For 6 point defects in crystals that contain cobalt, the table reports outward shift of the neighbours, maximum shift of a host atom and gap between filled and empty levels as obtained from calculations with r2SCAN. These calculations were carried out in the unnamed plane-wave code.

| crystal | crystal structure | defect | mean outward shift of neighbours (Å) | max. shift of a host atom (Å) | gap between filled and empty levels (eV) |
|---|---|---|---|---|---|
| Ba2CoO4 | Pnma | O vacancy (5-fold site), cell of 27 atoms | 0.2 | 0.51 | 0.0 |
| NaCoO2 | R-3m | Na vacancy, cell of 27 atoms | 0.0 | 0.10 | 0.0 |
| Co2SiGe | P2_1 | Si-on-Co antisite (next to 6 Co, 3 Ge and 4 Si), cell of 32 atoms | 0.0 | 0.20 | 0.0 |
| TiCoSb | half-Heusler | Ti vacancy, cell of 23 atoms | 0.0 | 0.02 | 0.0 |
| CoMoTeO6 | – | O vacancy (1-fold site), sheet, cell of 35 atoms | 0.0 | 3.21 | 1.1 |
| CoSbS | P2_13 | S-on-Sb antisite, cell of 24 atoms | −0.1 | 0.17 | 0.0 |

In most cases, a larger gap between filled and empty levels goes with a larger maximum shift of a host atom. The 3 crystals that contain oxygen have a mean maximum shift of a host atom of 1.27 Å. The remaining crystals average 0.13 Å. At 3.21 Å, the maximum shift of a host atom of the O vacancy in CoMoTeO6 is the largest in the set. At 0.02 Å, that of the Ti vacancy in TiCoSb is the smallest.